**Crystals that contain cobalt: Poisson's ratio, elastic constant C11 and Young's modulus**

Using SevenNet 0.13.0 and SevenNet-l3i5, I worked out the Poisson's ratio, elastic constant C11 and Young's modulus of 13 crystals that contain cobalt. The results are gathered in the table.

```
crystal     structure  Poisson's ratio  C11 (GPa)  Young's modulus (GPa)
Co2Ir           P-3m1             0.32        480                    295
HfCo4Mo         F-43m             0.36        309                    201
CoIrSi       P6_3/mmc             0.38        349                    194
LuCo4P2      P4_2/mnm             0.34        245                    187
MnFeCo6         Fm-3m             0.28        174                    186
Co2NiAg        I4/mmm             0.34        236                    175
Co4Cu3Ag       I4/mmm             0.36        207                    154
CoCuRhIr         P3m1             0.37        332                    151
Sc2CoGeN4       P-6m2             0.40        223                    101
MnCoNiPb        F-43m             0.38        139                     89
Co12W            Im-3             0.43        300                     88
Co2NiPtSi8        R3m             0.41        197                     82
Co2NiPdSn4      P-3m1             0.41        134                     64
```

I see a general tendency for the elastic constant C11 to be higher when the Young's modulus is higher. It is a tendency, not a law. The tendency does not hold for MnFeCo6 compared with Co12W. Although the Young's modulus of MnFeCo6 is higher (186 GPa against 88 GPa), its elastic constant C11, 174 GPa, is lower than the 300 GPa of Co12W. Likewise, LuCo4P2 has a higher Young's modulus than CoCuRhIr (187 GPa and 151 GPa), while the elastic constant C11 of LuCo4P2, 245 GPa, is lower than the 332 GPa of CoCuRhIr. MnCoNiPb and Co12W have almost the same Young's modulus, 89 GPa and 88 GPa, but clearly different elastic constants C11: 139 GPa and 300 GPa. The elastic constants C11 range from 134 GPa for Co2NiPdSn4 up to 480 GPa for Co2Ir. On average, the elastic constant C11 is 387 GPa for the 3 crystals that contain iridium and 216 GPa for the rest.